For 17 crystals of two elements, the effective electron masses were calculated with GLLB-SC using GPAW. The results are tabulated below. Geometry: relaxed with rev-vdW-DF2 prior to the calculations recorded here. Unlike the other columns, the mean atomic mass followed directly from the formula.

\begin{tabular}{lrr}
\hline
crystal & electron mass (mₑ) & mean atomic mass (u) \\
\hline
MoO3 (Pnma) & 1.094 & 36.0 \\
GeF2 (Pnma) & 0.999 & 36.9 \\
MoS2 (R3m) & 0.674 & 53.4 \\
Sn5O6 (P2\_1/c) & 0.638 & 62.7 \\
MoS2 (P6\_3/mmc) & 0.637 & 53.4 \\
MoSe2 (P6\_3/mmc) & 0.575 & 84.6 \\
MoTe2 (R3m) & 0.546 & 117.0 \\
PbBr2 (R-3m) & 0.529 & 122.3 \\
MoTe2 (P6\_3/mmc) & 0.488 & 117.0 \\
TlF (P4/nmm) & 0.400 & 111.7 \\
PbI2 (R-3m) & 0.395 & 153.7 \\
BP (P-6m2) & 0.360 & 20.9 \\
SnO (Cmc2\_1) & 0.325 & 67.4 \\
SiC (P6\_3/mmc) & 0.277 & 20.0 \\
GeSe (Pnma) & 0.254 & 75.8 \\
GeC (P6\_3/mmc) & 0.215 & 42.3 \\
SnSe (Pnma) & 0.169 & 98.8 \\
\hline
\end{tabular}

Across these crystals, the mean atomic mass showed no clear dependence on the effective electron mass.